Here are calculated values for 9 crystals of four elements, covering band gaps, obtained with revPBE+D3(BJ) using GPAW. The crystal structures were relaxed beforehand with PBEsol. Unlike the other columns, the mean atomic mass is simply worked out from the formula.

\begin{tabular}{lrrr}
\hline
crystal & structure & mean atomic mass (u) & band gap (eV) \\
\hline
Ga2In2Sb3As & Pmm2 & 101.16 & 0.00 \\
AgBiSCl2 & Cmcm & 83.96 & 1.06 \\
Cs2HgBiCl6 & P4/mmm & 88.81 & 0.00 \\
Rb2MgZnF6 & P4/mmm & 37.46 & 4.75 \\
AlGaAsN & Cm & 46.41 & 1.29 \\
Cs2InBiCl6 & P4/mmm & 80.23 & 0.00 \\
NaLiBi2O6 & R3 & 54.39 & 0.65 \\
Ga5InAs2P4 & Cm & 61.43 & 0.95 \\
Cs2AgBiCl6 & P4/mmm & 79.54 & 0.00 \\
\hline
\end{tabular}

As a rough rule in this table, the mean atomic mass is lower for crystals whose band gap is larger, although not every pair follows it. This does not hold for AgBiSCl2 and NaLiBi2O6: the band gap of AgBiSCl2 is larger (1.06 eV compared with 0.65 eV), but its mean atomic mass is higher, 83.96 u against 54.39 u. For the 3 crystals that contain caesium, the mean band gap is 0.00 eV. The rest of the table averages 1.45 eV.

As with any calculation of this kind, it remains open whether all of these crystals can be made, and some of them exist only on paper.